The table lists the volume per atom, formation energy and net spin moment per atom outside the frozen 4f shells of 8 crystals that contain cobalt, calculated with PBE in VASP. No calculation is involved in the mean atomic mass, which is determined by the formula.

| crystal | volume per atom (Å³) | mean atomic mass (u) | formation energy (eV/atom) | net moment per atom, without frozen 4f (μB) |
|---|---|---|---|---|
| Er2CoS4 (spinel) | 22.8 | 74.53 | -1.731 | 0.0 |
| TbCoPb (Pmc2_1) | 21.6 | 141.69 | -0.208 | 0.0 |
| Er4Ga8Co3Sn8 (P4/mmm) | 20.5 | 102.32 | -0.297 | 0.0 |
| DyCoPt (P6_3/mmc) | 18.9 | 138.84 | -0.650 | 0.1 |
| PrGa3Co (C2/m) | 18.7 | 81.80 | -0.484 | 0.0 |
| Ho3In5Co6 (Immm) | 18.5 | 101.61 | -0.184 | 0.3 |
| Pr2Cr2Co15 (C2/m) | 13.0 | 66.83 | 0.022 | 0.8 |
| PrCo12B6 (R-3m) | 10.1 | 48.05 | -0.344 | 0.4 |

Crystals with a larger net spin moment per atom outside the frozen 4f shells tend to have a smaller volume per atom. The tendency does not hold for DyCoPt and PrGa3Co. The net spin moment per atom outside the frozen 4f shells of DyCoPt is larger, 0.1 μB against 0.0 μB, but its volume per atom, 18.9 Å³, is larger than that of PrGa3Co, 18.7 Å³. Crystals that contain praseodymium, 3 in number, average a net spin moment per atom outside the frozen 4f shells of 0.4 μB. The rest average 0.1 μB.